# Point defects in crystals that contain magnesium, with calculated distance to the site's neighbours and density of states near the Fermi level

Below are 8 point defects in crystals that contain magnesium. For each, the table gives distance to the site's neighbours and density of states near the Fermi level as calculated with r2SCAN in VASP.

```
crystal     crystal structure                      defect  mean distance to neighbours (Å)  DOS within 0.4 eV of the Fermi level (states/eV per atom)
BaMg2                P6_3/mmc  La-doped, cell of 36 atoms                             3.83                                                      0.789
BaMg14Ga                 Amm2                    1.79% Sn                             3.24                                                      0.448
Mg16ScAl12              I-43m  Ag-doped, cell of 29 atoms                             3.25                                                      0.358
Mg                        hcp  Ag-doped, cell of 36 atoms                             3.09                                                      0.350
MgPd3                  I4/mmm                    16.7% Cd                             2.84                                                      0.293
MgZnAg6                P4/mmm  Al-doped, cell of 32 atoms                             2.87                                                      0.267
MgAg                CsCl type  Cd-doped, cell of 32 atoms                             2.89                                                      0.262
MgSe2                P6_3/mmc   P-doped, cell of 24 atoms                             2.25                                                      0.211
```

La-doped BaMg2 has the highest density of states near the Fermi level in the table, 0.789 states/eV per atom. P-doped MgSe2 has the lowest density of states near the Fermi level, 0.211 states/eV per atom. A larger distance to the site's neighbours mostly goes with a higher density of states near the Fermi level in this table. Compare Cd-doped MgAg with MgPd3 with 16.7% Cd. Cd-doped MgAg has the larger distance to the site's neighbours (2.89 Å against 2.84 Å), but its density of states near the Fermi level is lower (0.262 states/eV per atom against 0.293 states/eV per atom).